### Ionisation energy, mean nearest-neighbour distance and electron affinity calculated for films that contain zirconium

Listed below are 8 films that contain zirconium together with their ionisation energy, mean nearest-neighbour distance and electron affinity. These quantities were computed at the r2SCAN+D3(BJ)-ATM level, and the unnamed code was used for all calculations.

| crystal | crystal structure | film | ionisation energy (eV) | mean nearest-neighbour distance (Å) | electron affinity (eV) |
|---|---|---|---|---|---|
| ZrSiO4(001) | – | 13 Å, O at the surface | 7.736 | 1.728 | 3.157 |
| Zr5Si5S4O16(001) | – | 13 Å, S at the surface | 6.215 | 1.791 | 4.535 |
| ZrO2(110) | P2_1/c | 7.3 Å | 6.245 | 2.023 | 1.958 |
| Sr2ZrTiO6(100) | I4/m | 11.1 Å | 6.376 | 2.046 | 2.944 |
| Li2MgZrO4(100) | I-4m2 | 10.5 Å | 5.431 | 2.056 | 1.844 |
| Ba2ZrO4(100) | I4/mmm | 10.4 Å | 3.862 | 2.233 | 0.765 |
| ZrSO(100) | P4/nmm | 10.7 Å | 6.156 | 2.304 | 4.290 |
| Zr2AuIrSn2(11-20) | R3m | 4.5 Å | 4.172 | 2.633 | 3.910 |

Crystals with a larger mean nearest-neighbour distance tend to have a lower ionisation energy. Contrary to this tendency, Sr2ZrTiO6(100) has a larger mean nearest-neighbour distance than Zr5Si5S4O16(001) (2.046 Å against 1.791 Å), while its ionisation energy is higher (6.376 eV against 6.215 eV). Of all entries, Zr2AuIrSn2(11-20) shows the largest mean nearest-neighbour distance (2.633 Å) and ZrSiO4(001) the smallest (1.728 Å).